## Band gap and volume per atom of crystals of space group R-3m: calculated values

The band gap and volume per atom of 7 crystals of space group R-3m have been calculated with r2SCAN, using VASP. The results are collected in the following table. Unlike the other columns, the mean atomic mass follows directly from the formula.

\begin{tabular}{lrrr}
\hline
crystal & band gap (eV) & mean atomic mass (u) & volume per atom (Å³) \\
\hline
In & 0.00 & 114.82 & 26.42 \\
CrAuI2 & 0.00 & 125.69 & 27.36 \\
SnSb2 & 0.00 & 120.74 & 29.37 \\
P & 0.00 & 30.97 & 14.41 \\
Te & 0.00 & 127.60 & 32.47 \\
Cs & 0.00 & 132.91 & 125.37 \\
Sc2Si & 0.00 & 39.33 & 23.44 \\
\hline
\end{tabular}

For Cs a volume per atom of 125.37 Å³ was obtained, the largest in the set, and for P one of 14.41 Å³, the smallest. Crystals with a higher mean atomic mass tend to have a larger volume per atom as well. One exception is given by CrAuI2, whose mean atomic mass (125.69 u) is higher than that of SnSb2 (120.74 u) while its volume per atom (27.36 Å³) is smaller than that of SnSb2 (29.37 Å³).